In this example, 19 crystals of space group P3m1 that contain sulfur are compared. Their mean nearest-neighbour distance and band gap were calculated with r2SCAN, using VASP 6.6.1. The mean atomic mass in the table is not a result of the calculations. It follows directly from the formula.

```
crystal      mean atomic mass (u)  mean nearest-neighbour distance (Å)  band gap (eV)
InAgS2                      71.70                               2.4601           0.00
Be3HgSeS3                   50.35                               2.1774           0.58
Zn2BeS3                     39.33                               2.2163           3.40
Mg2Zn3HgS6                  53.14                               2.3775           1.48
Cd6SeS5                     76.14                               2.5583           1.26
Hg6TeSeS4                  128.20                               2.6005           0.00
Cd8TeSe4S3                  89.93                               2.6037           1.17
Zn3Se2S                     64.36                               2.3900           1.95
Mn5HgSe2S4                  63.46                               2.4646           0.35
Zn2CdHg3S6                  86.44                               2.4445           0.60
Zn3Pb3TeS5                  92.14                               2.4997           0.00
Cd3Pb3SeS5                  99.84                               2.6631           0.76
CuHgSeS                     93.79                               2.3952           0.00
Zn2HgS3                     71.25                               2.3769           0.75
Zn5PbS6                     60.54                               2.3708           0.72
Hg4TeSe2S                  140.00                               2.6618           0.00
ZnCd3S4                     66.36                               2.4652           1.67
ZnHg3Se2S2                 111.15                               2.5260           0.00
Ti2WMoSe2S2                 74.70                               2.4803           0.00
```

The largest mean nearest-neighbour distance in the table is found for Cd3Pb3SeS5 (2.6631 Å), and the smallest mean nearest-neighbour distance for Be3HgSeS3 (2.1774 Å). It can be seen that mean nearest-neighbour distance and mean atomic mass mostly rise together: the crystals with a larger mean nearest-neighbour distance usually have a higher mean atomic mass.

The trend does not hold everywhere. Compared with CuHgSeS, Ti2WMoSe2S2 has a larger mean nearest-neighbour distance (2.4803 Å against 2.3952 Å), but its mean atomic mass is lower (74.70 u against 93.79 u). If Mg2Zn3HgS6 is compared with CuHgSeS, almost equal values of mean nearest-neighbour distance are found, 2.3775 Å and 2.3952 Å. The mean atomic mass is clearly different, though: 53.14 u and 93.79 u.